## Calculated ionisation energy and minimum direct gap for films with (11-20) faces

Below are the ionisation energy and minimum direct gap of 13 films with (11-20) faces. They were calculated with VASP 6.6.1, using rev-vdW-DF2. Before these calculations, the structures had been relaxed with PBE.

| crystal | crystal structure | film | ionisation energy (eV) | minimum direct gap (eV) |
|---|---|---|---|---|
| Zn2SeS(11-20) | R3m | 7.9 Å | 6.065 | 2.0 |
| Cd3SeS2(11-20) | P3m1 | 8.5 Å | 6.064 | 1.4 |
| Mg2GeSe3(11-20) | P-3m1 | 3.9 Å | 5.814 | 2.1 |
| AlIn2AsP2(11-20) | P3m1 | 4.2 Å | 5.648 | 1.9 |
| Al5As4P(11-20) | R3m | 8.0 Å | 5.599 | 1.5 |
| ZnCd2Te3(11-20) | P3m1 | 6.9 Å | 5.452 | 1.4 |
| In2CS(11-20) | R3m | 7.7 Å | 5.143 | 0.6 |
| SiGe2Sn(11-20) | R3m | 4.2 Å, H-capped | 5.140 | 1.9 |
| SiGe4Sn(11-20) | P3m1 | 8.3 Å, H-capped | 4.676 | 1.1 |
| CaCuP(11-20) | P6_3/mmc | 6.1 Å | 4.362 | 0.5 |
| Ge2PbTe3(11-20) | – | 13 Å, Pb at the surface | 4.344 | 0.6 |
| Ge2SnTe3(11-20) | – | 13 Å, Sn at the surface | 4.287 | 0.3 |
| CaHfPN(11-20) | R3m | 7.0 Å | 4.064 | 1.0 |

Of all entries, the minimum direct gap of Mg2GeSe3(11-20) was largest (2.1 eV), and that of Ge2SnTe3(11-20) was smallest (0.3 eV). A higher ionisation energy generally went together with a larger minimum direct gap. Cd3SeS2(11-20) and SiGe2Sn(11-20) did not follow this tendency. Cd3SeS2(11-20) had the higher ionisation energy of the two (6.064 eV against 5.140 eV), but its minimum direct gap of 1.4 eV was smaller than the 1.9 eV of SiGe2Sn(11-20).